**Table of elastic constant C11 and density for crystals that contain hafnium**

Using CP2K with PBE, we calculated the elastic constant C11 and density for 6 crystals that contain hafnium. The table shows what came out.

| crystal | structure | C11 (GPa) | density (g/cm³) |
|---|---|---|---|
| Hf3InN4 | Pm-3m | 442.0 | 12.10 |
| HfSiO4 | I4_1/amd | 410.6 | 6.90 |
| HfZn2GeO6 | R3 | 342.7 | 7.31 |
| HfAl2 | cubic Laves | 253.3 | 7.44 |
| BaHfFe2Si2 | P4mm | 167.7 | 6.52 |
| CaHfS3 | R32 | 100.5 | 4.41 |

The highest elastic constant C11 belongs to Hf3InN4 (442.0 GPa). The lowest elastic constant C11 belongs to CaHfS3 (100.5 GPa). As a rule of thumb for this table, the density is higher in crystals whose elastic constant C11 is higher. HfSiO4 and HfAl2 go against this. Although HfSiO4 has the higher elastic constant C11 of the two, 410.6 GPa against 253.3 GPa, its density is lower, 6.90 g/cm³ against 7.44 g/cm³.